### Calculated minimum optical phonon frequency and maximum zone-centre phonon frequency without LO shift, crystals that contain arsenic

We calculate minimum optical phonon frequency and maximum zone-centre phonon frequency without LO shift for 10 crystals that contain arsenic with BEEF-vdW, running VASP, and list the results below.

| crystal | min. optical phonon at Γ (cm⁻¹) | max. phonon at Γ, no LO shift (cm⁻¹) |
|---|---|---|
| GaBAsP (R3m) | 97 | 696.2 |
| CaBiAsO6 (P312) | 103 | 611.8 |
| MgBeGe2As4 (I-4) | 82 | 462.2 |
| MgBeSi2As4 (I-4) | 93 | 464.2 |
| As2SeO2 (I4/mmm) | -213 | 421.0 |
| In6As5N (P31m) | 44 | 440.1 |
| GaInAs2 (P3m1) | 42 | 232.0 |
| AlGaIn2As4 (P-4m2) | 47 | 340.0 |
| MgBePb2As4 (I-4) | 49 | 467.9 |
| BaBiAsO6 (P312) | 86 | 608.0 |

For the maximum zone-centre phonon frequency without LO shift, GaBAsP leads the table with 696.2 cm⁻¹, and GaInAs2 comes last with 232.0 cm⁻¹. The maximum zone-centre phonon frequency without LO shift and the minimum optical phonon frequency tend to rise together here: a higher maximum zone-centre phonon frequency without LO shift usually comes with a higher minimum optical phonon frequency. GaBAsP and CaBiAsO6 do not fit the tendency. With the higher maximum zone-centre phonon frequency without LO shift (696.2 cm⁻¹ against 611.8 cm⁻¹), GaBAsP still has the lower minimum optical phonon frequency (97 cm⁻¹ against 103 cm⁻¹). The 3 crystals that contain indium have a mean maximum zone-centre phonon frequency without LO shift of 337.4 cm⁻¹. The others average 533.0 cm⁻¹. We write imaginary phonon frequencies as negative values in the table. A structure with one of them is not stable in this form.